**Crystals that contain magnesium: elastic constant C12 and Young's modulus**

The table below lists the elastic constant C12 and Young's modulus of 7 crystals that contain magnesium, as calculated with PET-OMat-S in UPET 0.3.1.

| crystal | structure | C12 (GPa) | Young's modulus (GPa) |
|---|---|---|---|
| CaYbMg4 | P-6m2 | 22.75 | 49 |
| LiMgP | P-62m | 28.58 | 104 |
| Mg2SeS | P3m1 | 42.93 | 44 |
| MgGeP2 | I-42d | 46.32 | 85 |
| MgCoO2 | R-3m | 78.22 | 249 |
| MgGeN2 | R3m | 84.03 | 177 |
| MgO | wurtzite | 89.66 | 123 |

The elastic constant C12 is highest for MgO, at 89.66 GPa, and lowest for CaYbMg4, at 22.75 GPa. On the whole, the crystals with the higher elastic constant C12 are also those with the higher Young's modulus. MgO and MgCoO2 form an exception: with elastic constant C12 values of 89.66 GPa and 78.22 GPa, the Young's modulus of MgO (123 GPa) is lower than that of MgCoO2 (249 GPa).